Calculated with rev-vdW-DF2 in VASP 6.6.1, the maximum shift of a host atom and defect formation energy of 12 point defects in crystals that contain titanium are summarized in the following table.

| crystal | crystal structure | defect | max. shift of a host atom (Å) | defect formation energy (eV) |
|---|---|---|---|---|
| TiMoTe3Se | P3m1 | Se vacancy, cell of 23 atoms | 0.9 | 1.89 |
| Hf2TiSe6 | C2/m | Se vacancy (next to 1 Hf and 2 Ti), cell of 26 atoms | 0.4 | 2.46 |
| ZrTiSe2S2 | P-3m1 | O interstitial, cell of 25 atoms | 1.0 | 0.77 |
| TiMoTe2S2 | P3m1 | Mo-on-Te antisite (next to 3 Mo), cell of 24 atoms | 0.2 | 4.10 |
| TiMoS4 | P-6m2 | Mo-on-Ti antisite, cell of 24 atoms | 0.0 | 1.47 |
| TiMoSe2S2 | P3m1 | S vacancy (next to 3 Ti), cell of 23 atoms | 0.6 | 2.12 |
| TiWMo2Te8 | Pmm2 | Ti-on-Mo antisite (site 1 of 2), cell of 24 atoms | 0.1 | -0.58 |
| TiSnTe2Se2 | Pm | Sn-on-Ti antisite, cell of 24 atoms | 0.4 | 2.16 |
| TiTa2MoS8 | Pmm2 | Mo-on-Ta antisite (site 2 of 2), cell of 24 atoms | 0.0 | 0.50 |
| TiS2 | CdI2 type | N interstitial, +1% biaxial strain in the (0001) plane, cell of 28 atoms | 0.8 | 1.40 |
| HfTiS4 | P-3m1 | S vacancy (next to 3 Hf), cell of 23 atoms | 0.0 | 3.96 |
| TiWTe2Se2 | P3m1 | W-on-Ti antisite, cell of 24 atoms | 0.1 | 2.01 |

Comparing the maximum shift of a host atom with the defect formation energy across the table reveals no clear trend. Separating the 6 crystals that contain selenium from the rest gives mean maximum shifts of a host atom of 0.6 Å and 0.2 Å, respectively.

Here, the defects carry no charge, and the energies refer to exchange of atoms with the pure elements.